The distance to the site's neighbours and change in volume per atom of 11 point defects in crystals that contain tellurium follow, all computed in the unnamed plane-wave code with rVV10.

<table>
<tr><th>crystal</th><th>crystal structure</th><th>defect</th><th>mean distance to neighbours (Å)</th><th>change in volume (%)</th></tr>
<tr><td>ScGeSbTe4</td><td>R3m</td><td>Sn-doped, cell of 28 atoms</td><td>3.1950</td><td>0.01</td></tr>
<tr><td>Bi3Te2S</td><td>P-3m1</td><td>Sb-doped, cell of 36 atoms</td><td>3.1614</td><td>-0.40</td></tr>
<tr><td>Hf3Te2</td><td>I4/mmm</td><td>I-doped, cell of 25 atoms</td><td>3.0580</td><td>0.34</td></tr>
<tr><td>Ge2Sb2Te5</td><td>P-3m1</td><td>Si-doped, cell of 36 atoms</td><td>3.0497</td><td>-1.57</td></tr>
<tr><td>ReMo3Te8</td><td>Pmm2</td><td>6.25% Sb</td><td>2.7966</td><td>-1.01</td></tr>
<tr><td>ZrPtTeS3</td><td>P3m1</td><td>Sb-doped, cell of 24 atoms</td><td>2.7854</td><td>2.46</td></tr>
<tr><td>Sb2Te2Se</td><td>R-3m</td><td>S-doped, cell of 35 atoms</td><td>2.7279</td><td>-1.04</td></tr>
<tr><td>TaMnTe2Se2</td><td>P-6m2</td><td>Ni-doped, cell of 24 atoms</td><td>2.6544</td><td>-0.71</td></tr>
<tr><td>Al2GaTe3</td><td>C2/m</td><td>Si-doped, cell of 36 atoms</td><td>2.6038</td><td>-0.50</td></tr>
<tr><td>Mo4Te5S3</td><td>Cm</td><td>8.33% As</td><td>2.5939</td><td>-0.19</td></tr>
<tr><td>WMoTe2S2</td><td>P3m1</td><td>12.5% As</td><td>2.5688</td><td>0.45</td></tr>
</table>

Sorted by change in volume per atom, the crystals show no clear pattern in distance to the site's neighbours. Of the crystals listed, 4 contain sulfur. Their mean change in volume per atom is 0.58 %, that of the others -0.64 %. The change in volume per atom is largest for Sb-doped ZrPtTeS3, at 2.46 %, and smallest for Si-doped Ge2Sb2Te5, at -1.57 %.